Survey of lattice parameter c, basal-plane lattice thermal conductivity at 300 K and mean nearest-neighbour distance across crystals of space group I-4 that contain oxygen

Listed below are the lattice parameter c, basal-plane lattice thermal conductivity at 300 K and mean nearest-neighbour distance of 7 crystals of space group I-4 that contain oxygen, as obtained from calculations at the PET-MAD-S 1.6 level with UPET. Unlike the other columns, the mean atomic mass is not a result of the calculations but is obtained from the formula of each crystal.

| crystal | mean atomic mass (u) | c (Å) | basal-plane lattice thermal conductivity at 300 K (W/(m K)) | mean nearest-neighbour distance (Å) |
|---|---|---|---|---|
| BeSO4 | 17.5 | 6.9147 | 17.38 | 1.4978 |
| LiGeBO4 | 22.1 | 6.8976 | 19.35 | 1.5866 |
| Zr2SiGeO8 | 34.3 | 10.5429 | 12.73 | 1.7829 |
| LiAlGeO4 | 24.4 | 8.1293 | 9.73 | 1.7956 |
| HfTiGe2O8 | 41.6 | 10.3953 | 6.40 | 1.8206 |
| HfGe2SnO8 | 47.5 | 10.6163 | 7.32 | 1.8284 |
| ZrHfGe2O8 | 45.2 | 10.5343 | 11.94 | 1.8319 |

In the majority of cases, the crystals of higher mean atomic mass are those of lower basal-plane lattice thermal conductivity at 300 K. LiGeBO4 and BeSO4 go against this tendency. LiGeBO4 has the higher mean atomic mass of the two (22.1 u against 17.5 u). Yet its basal-plane lattice thermal conductivity at 300 K is higher: 19.35 W/(m K) against 17.38 W/(m K).

The mean basal-plane lattice thermal conductivity at 300 K is 8.55 W/(m K) for the 3 entries that contain hafnium and 14.80 W/(m K) for all other entries. Of all entries, LiGeBO4 has the highest basal-plane lattice thermal conductivity at 300 K and HfTiGe2O8 the lowest basal-plane lattice thermal conductivity at 300 K, at 19.35 W/(m K) and 6.40 W/(m K) respectively.